## Crystals that contain tellurium and their elastic constant C33 and longitudinal speed of sound

For this table we took 13 crystals that contain tellurium and ran PET-OMAD-S calculations in UPET to get their elastic constant C33 and longitudinal speed of sound. The mean atomic mass column came from the formulas, not from the calculations.

```
crystal             C33 (GPa)  longitudinal speed of sound (km/s)  mean atomic mass (u)
TlBiTeSe (R3m)          39.94                                2.65                 155.0
Hg5TeSe4 (I-4m2)        54.83                                2.82                 144.6
Al2HgTe4 (I-4)          47.22                                3.01                 109.3
Cd2HgTe2Se (I-4m2)      50.78                                3.02                 126.6
LiYTe2 (R-3m)           51.69                                3.35                  87.8
ZnAl2Te4 (I-4)          50.97                                3.45                  90.0
Cd4TeSe2S (P-42m)       61.56                                3.54                  95.9
Mg2AlAgTe4 (I-42m)      51.80                                3.61                  86.7
GaCuTe2 (I-42d)         71.26                                3.72                  97.1
Zn3Te2Se (P3m1)         97.74                                3.90                  88.4
Zn3Be2Te3Se2 (R3m)     117.14                                4.23                  75.5
Mg2TeS (P3m1)           60.49                                4.27                  52.1
Zn2TeS (P-4m2)          86.70                                4.37                  72.6
```

The highest longitudinal speed of sound in the table belonged to Zn2TeS (4.37 km/s), and the lowest longitudinal speed of sound belonged to TlBiTeSe (2.65 km/s). On the whole, mean atomic mass and longitudinal speed of sound pulled in opposite directions here. Where the mean atomic mass was higher, the longitudinal speed of sound was mostly lower. Take GaCuTe2 and LiYTe2. GaCuTe2 had a higher mean atomic mass (97.1 u vs. 87.8 u) but a higher longitudinal speed of sound (3.72 km/s vs. 3.35 km/s), which went against the trend. Zn3Te2Se and Mg2AlAgTe4 broke the pattern too: Zn3Te2Se had the higher mean atomic mass, 88.4 u against 86.7 u, yet its longitudinal speed of sound was higher, 3.90 km/s against 3.61 km/s. Averaged over the 3 crystals that contain mercury, the longitudinal speed of sound came to 2.95 km/s, and over the rest to 3.71 km/s.